# Survey of crystals of space group P3: band gap, mean nearest-neighbour distance and formation energy

Each of the 13 crystals of space group P3 in the table has its band gap, mean nearest-neighbour distance and formation energy from a calculation with PBEsol, run in CP2K 2026.2. Band gaps calculated with PBEsol are usually smaller than measured ones.

\begin{tabular}{lrrr}
\hline
crystal & band gap (eV) & mean nearest-neighbour distance (Å) & formation energy (eV/atom) \\
\hline
Si3GeO8 & 4.7 & 1.6343 & -2.3793 \\
TiSi3O8 & 4.2 & 1.6416 & -2.7503 \\
Si3SnO8 & 3.3 & 1.6516 & -2.2677 \\
SrAlGaGe2O8 & 3.1 & 1.8203 & -2.1959 \\
Si2SbAs3O14 & 2.1 & 1.7464 & -1.4016 \\
Si2Sb3AsO14 & 1.6 & 1.8025 & -1.3434 \\
Ta2MoN3 & 0.0 & 2.0533 & -1.1461 \\
Cr3Ag2TeSe4S2 & 0.0 & 2.4163 & -0.3562 \\
Ta2RuN3 & 0.0 & 2.0509 & -0.8271 \\
Cr3Ag2TeSeS5 & 0.0 & 2.3640 & -0.5174 \\
Ta2WN3 & 0.0 & 2.0510 & -1.1149 \\
Ta2VN3 & 0.0 & 2.0173 & -1.4108 \\
Ta2NbN3 & 0.0 & 2.0755 & -1.4751 \\
\hline
\end{tabular}

Of all entries, Cr3Ag2TeSe4S2 shows the largest mean nearest-neighbour distance and Si3GeO8 the smallest mean nearest-neighbour distance. As a rule, though not without exceptions, a larger mean nearest-neighbour distance goes with a smaller band gap in this table. SrAlGaGe2O8 and Si2SbAs3O14 go against the tendency. With 1.8203 Å against 1.7464 Å, the mean nearest-neighbour distance of SrAlGaGe2O8 is larger, while its band gap, 3.1 eV, is larger than that of Si2SbAs3O14, 2.1 eV.